# Crystals that contain potassium and their refractive index, transverse speed of sound, longitudinal speed of sound and formation energy

This table covers 6 crystals that contain potassium. For each crystal it gives the refractive index, transverse speed of sound, longitudinal speed of sound and formation energy. The values come from calculations with PBE in the unnamed code.

| crystal | structure | long-wavelength refractive index | transverse speed of sound (km/s) | longitudinal speed of sound (km/s) | formation energy (eV/atom) |
|---|---|---|---|---|---|
| KNaH2S2 | Pm | 1.718 | 1.83 | 3.209 | −0.71 |
| KTlSnF6 | P3m1 | 1.568 | 1.11 | 2.479 | −2.49 |
| K4GeCS6 | P-62m | 1.838 | 1.84 | 3.645 | −0.72 |
| KSbS2 | R-3m | 2.886 | 2.61 | 4.514 | −0.70 |
| K2Au2GeSe4 | Fddd | 2.477 | 1.12 | 2.118 | −0.64 |
| Cs2Rb3KBr6 | Cmmm | 1.691 | 1.32 | 2.425 | −1.79 |

Crystals with a higher formation energy mostly have a higher refractive index as well. An exception is KNaH2S2. Its formation energy of −0.71 eV/atom is higher than the −0.72 eV/atom of K4GeCS6. Its refractive index of 1.718 is lower than the 1.838 of K4GeCS6. 3 crystals in the table contain sulfur. Their mean formation energy is −0.71 eV/atom. The mean for the others is −1.64 eV/atom. No crystal in the table has a formation energy above that of K2Au2GeSe4, which is −0.64 eV/atom. No crystal has one below that of KTlSnF6, which is −2.49 eV/atom.